# Computed values of maximum shift of a host atom, outward shift of the neighbours and defect formation energy for indium vacancies

The following table contains the maximum shift of a host atom, outward shift of the neighbours and defect formation energy of 11 indium vacancies. All values are calculated, using SevenNet-0+D3(BJ) in SevenNet.

| crystal | crystal structure | defect | max. shift of a host atom (Å) | mean outward shift of neighbours (Å) | defect formation energy (eV) |
|---|---|---|---|---|---|
| InSe | P-6m2 | In vacancy (site 2 of 2), cell of 31 atoms | 1.348 | −0.742 | 1.875 |
| GaIn3Se2S2 | P3m1 | In vacancy (next to 1 In and 3 Se), cell of 31 atoms | 1.299 | −0.735 | 1.986 |
| Al2GaIn2P5 | Pm | In vacancy (site 4 of 4), cell of 39 atoms | 0.519 | −0.386 | 2.777 |
| InAs | wurtzite | In vacancy, cell of 35 atoms | 0.374 | −0.373 | 1.305 |
| AlIn2SbAs2 | P3m1 | In vacancy (next to 4 As), cell of 23 atoms | 0.367 | −0.362 | 1.881 |
| In3SbAs2 | Cm | In vacancy (site 5 of 6), cell of 23 atoms | 0.316 | −0.258 | 1.997 |
| ZnIn2S4 | spinel | In vacancy, cell of 27 atoms | 0.308 | −0.140 | 3.781 |
| Ga2In2SeS3 | P3m1 | In vacancy (next to 1 Ga and 3 Se), cell of 31 atoms | 1.335 | 0.021 | 2.399 |
| GaInS3 | R32 | In vacancy, cell of 29 atoms | 1.685 | 0.090 | 2.070 |
| AlInO3 | R32 | In vacancy, cell of 39 atoms | 0.477 | 0.108 | 7.074 |
| In2CdO4 | spinel | In vacancy, cell of 27 atoms | 0.258 | 0.198 | 8.444 |

The outward shift of the neighbours ranges from −0.742 Å for the In vacancy in InSe to 0.198 Å for the In vacancy in In2CdO4. There is a general tendency for the defect formation energy to be higher in crystals whose outward shift of the neighbours is larger. Comparing the In vacancy in In3SbAs2 with the In vacancy in Al2GaIn2P5 gives a counterexample. The outward shift of the neighbours is larger for the In vacancy in In3SbAs2 (−0.258 Å against −0.386 Å), while the defect formation energy is lower (1.997 eV against 2.777 eV). Of the crystals in the table, 3 contain selenium. Their mean outward shift of the neighbours is −0.485 Å, while that of the other crystals is −0.140 Å.